I calculated the elastic constant C33, longitudinal speed of sound, formation energy and elastic constant C12 of 7 crystals that contain magnesium with SevenNet-0, using SevenNet 0.13.0, and the table lists the results.

```
crystal	C33 (GPa)	longitudinal speed of sound (km/s)	formation energy (eV/atom)	C12 (GPa)
Mg2ZnCd2Te5 (R3m)	58.8	3.3	-0.649	29
MgCdSeS (P3m1)	79.5	4.0	-0.984	37
Mg2SnF6 (P-62m)	90.0	4.8	-2.955	51
Mg6HgO7 (I4/mmm)	210.3	6.8	-2.279	92
Mg2Zn3O5 (R3m)	210.7	6.4	-1.941	94
Mg2Cu3O5 (R3m)	147.4	5.7	-1.321	111
MgAuPt4 (P-6)	243.5	3.6	-0.316	158
```

Where one crystal has a higher longitudinal speed of sound than another, its formation energy is usually lower. Compare Mg2Zn3O5 and Mg2SnF6. Although the longitudinal speed of sound of Mg2Zn3O5 (6.4 km/s) is higher than that of Mg2SnF6 (4.8 km/s), the formation energy of Mg2Zn3O5 (-1.941 eV/atom) is higher than that of Mg2SnF6 (-2.955 eV/atom). The highest formation energy in the table belongs to MgAuPt4 (-0.316 eV/atom), the lowest to Mg2SnF6 (-2.955 eV/atom).